For 20 crystals of space group Pmm2, we calculated the Poisson's ratio and volume per atom with PET-OMat-S, using UPET. The results are collected in the table below.

```
crystal      Poisson's ratio  volume per atom (Å³)
NbFePb2O6               0.31                  14.5
CuIrWMo                 0.33                  14.6
Ge2SnAs                 0.31                  22.1
MgZnFeNi                0.33                  13.6
Co4Ni5Cu3               0.32                  11.1
TaVCN                   0.25                  10.1
Co3CuAg2Sn2             0.36                  15.3
TiNbSi2                 0.31                  15.5
Al3Ga3As2N4             0.29                  14.5
Hg4TeSeS2               0.38                  30.3
In3Cu2Ag2Sn             0.37                  20.3
MnCo2Ni4Pt              0.29                  11.7
Ga2In2As3P              0.26                  25.9
Ru5Mo3                  0.31                  14.5
Fe3Co4Ni5               0.29                  11.0
Mn4Fe3CoPt4             0.26                  13.3
CaLaSn5Pb               0.32                  28.1
AlGaIn2AsP3             0.27                  24.2
TaWMo2P4                0.24                  14.9
ZnSnSbP                 0.28                  27.8
```

Of all entries, Hg4TeSeS2 has the largest volume per atom (30.3 Å³), while TaVCN has the smallest (10.1 Å³). The volume per atom does not follow the Poisson's ratio in any clear way in this set. Averaged over the 4 crystals that contain nickel, the volume per atom is 11.8 Å³. For the rest it is 19.1 Å³.

The calculations do not establish that all of these crystals can be made, and a few of them exist only on paper.